### Computed outward shift of the neighbours, defect formation energy and maximum shift of a host atom across tin vacancies

The table below lists the outward shift of the neighbours, defect formation energy and maximum shift of a host atom of 11 tin vacancies, all calculated with PET-OMat-S+D3(BJ) in UPET.

| crystal | crystal structure | defect | mean outward shift of neighbours (Å) | defect formation energy (eV) | max. shift of a host atom (Å) |
|---|---|---|---|---|---|
| SnO2 | P4_2/mnm | Sn vacancy, cell of 23 atoms | 0.1 | 12.3 | 0.1 |
| SiSnC2 | P3m1 | Sn vacancy (site 2 of 2), cell of 31 atoms | 0.0 | 5.7 | 0.1 |
| Si2SnC3 | Cm | Sn vacancy (site 2 of 2), cell of 23 atoms | 0.0 | 5.1 | 0.2 |
| SnC | P6_3mc | Sn vacancy (site 1 of 3), cell of 35 atoms | 0.2 | 6.5 | 0.2 |
| InCuSn2P4 | I-4 | Sn vacancy (site 1 of 2), cell of 31 atoms | -0.4 | 3.6 | 0.4 |
| CdSnCl6 | – | Sn vacancy, sheet, cell of 31 atoms | -0.3 | 8.8 | 0.5 |
| Pt2Sn2SeS7 | P3m1 | Sn vacancy (next to 6 S), cell of 35 atoms | -0.1 | 5.0 | 0.5 |
| Ge5Sn3 | P3m1 | Sn vacancy (site 1 of 3), cell of 31 atoms | -0.5 | 1.9 | 0.6 |
| SnSe2 | – | Sn vacancy, sheet, cell of 35 atoms | -0.3 | 2.5 | 0.8 |
| Sn3Se4S2 | P3m1 | Sn vacancy (site 3 of 3), cell of 35 atoms | -0.3 | 3.1 | 1.6 |
| HfSn3S8 | Cm | Sn vacancy (site 2 of 3), cell of 23 atoms | -0.3 | 3.4 | 1.9 |

There is a general tendency for the maximum shift of a host atom to be smaller where the defect formation energy is higher, with some exceptions. This does not hold for the Sn vacancy in CdSnCl6 and the Sn vacancy in Si2SnC3: the defect formation energy of the Sn vacancy in CdSnCl6 is higher (8.8 eV compared with 5.1 eV), but its maximum shift of a host atom is larger, 0.5 Å against 0.2 Å. The defect formation energy spans from 1.9 eV for the Sn vacancy in Ge5Sn3 up to 12.3 eV for the Sn vacancy in SnO2.

These are neutral defects, and the energies assume that atoms are exchanged with the pure elements.